Below are band gap, surface energy and mean nearest-neighbour distance for 16 films with (100) faces that contain gallium. All numbers come from PBEsol calculations run in GPAW.

| crystal | crystal structure | film | band gap (eV) | surface energy (J/m²) | mean nearest-neighbour distance (Å) |
|---|---|---|---|---|---|
| V2Ga5(100) | P4/mbm | 8.9 Å | 0.000 | 1.78 | 2.57 |
| NbGa3(100) | I4/mmm | 9.4 Å | 0.000 | 1.77 | 2.67 |
| ZrGa3(100) | I4/mmm | 3.9 Å | 0.000 | 1.66 | 2.64 |
| Ga3In2As5(100) | C2 | 4.6 Å | 0.000 | 0.92 | 2.58 |
| GaCoAgSb(100) | Pmn2_1 | 6.3 Å | 0.000 | 0.79 | 2.45 |
| CaGa(100) | Cmcm | 5.9 Å | 0.000 | 0.77 | 2.84 |
| AlGa2As3(100) | Imm2 | 10.1 Å | 0.695 | 0.74 | 2.45 |
| Ga4In(100) | P4/nbm | 11.4 Å | 0.000 | 0.71 | 2.68 |
| AlGa2SbAs2(100) | Imm2 | 6.2 Å | 0.000 | 0.70 | 2.50 |
| NaGa4(100) | I4/mmm | 8.4 Å | 0.000 | 0.68 | 2.69 |
| Ga2InAs3(100) | Imm2 | 6.1 Å | 0.260 | 0.66 | 2.49 |
| Al2GaAs3(100) | Imm2 | 4.0 Å | 1.745 | 0.64 | 2.40 |
| GaIn2As3(100) | I-4m2 | 4.2 Å | 1.132 | 0.49 | 2.51 |
| LiGaSeS(100) | Pmn2_1 | 7.8 Å | 2.128 | 0.32 | 2.34 |
| GaInS3(100) | C2/m | 8.0 Å | 1.482 | 0.29 | 2.37 |
| SrAlGaSe4(100) | P4/nbm | 15.3 Å | 1.917 | 0.26 | 2.52 |

At 1.78 J/m², the surface energy of V2Ga5(100) is the highest in the set, while SrAlGaSe4(100) sits at the bottom with 0.26 J/m². The band gap mostly runs against the surface energy here, with some exceptions. Not every pair fits. AlGa2As3(100) has 0.74 J/m² for the surface energy and NaGa4(100) has 0.68 J/m², but the band gap of AlGa2As3(100) (0.695 eV) is larger than that of NaGa4(100) (0.000 eV).